**Crystals that contain yttrium and their calculated refractive index and band gap**

For 9 crystals that contain yttrium, we calculated the refractive index and band gap with r2SCAN+D3(BJ)-ATM, using the unnamed code. The results are collected in the table below. The calculations start from structures that had been relaxed with r2SCAN. Only the mean atomic mass is not a computed quantity here, as it is determined by the formula.

```
crystal              mean atomic mass (u)  long-wavelength refractive index  band gap (eV)
LuYO3 (C2/m)                         62.4                             2.041           4.73
YScSi2O7 (C2)                        27.5                             1.794           5.29
YNbO4 (C2/m)                         41.0                             1.994           3.84
Y2O3 (P-3m1)                         45.2                             2.028           4.69
Li2YSbTe2Se2 (P2/m)                  79.7                             3.081           0.89
YCuO2 (R-3m)                         46.1                             2.153           2.91
Li2YSbTe4 (P2/m)                     91.9                             3.323           1.12
La2YCu3O6 (C2/m)                     54.4                             2.147           2.80
Li2YSbSe4 (P2/m)                     67.6                             2.925           1.37
```

The highest refractive index in the table belongs to Li2YSbTe4 (3.323), and the lowest to YScSi2O7 (1.794). A higher mean atomic mass is mostly accompanied by a higher refractive index in this set, though not in every case. Compared with YCuO2, LuYO3 has a higher mean atomic mass (62.4 u versus 46.1 u) but a refractive index that is lower (2.041 versus 2.153), contrary to the general tendency.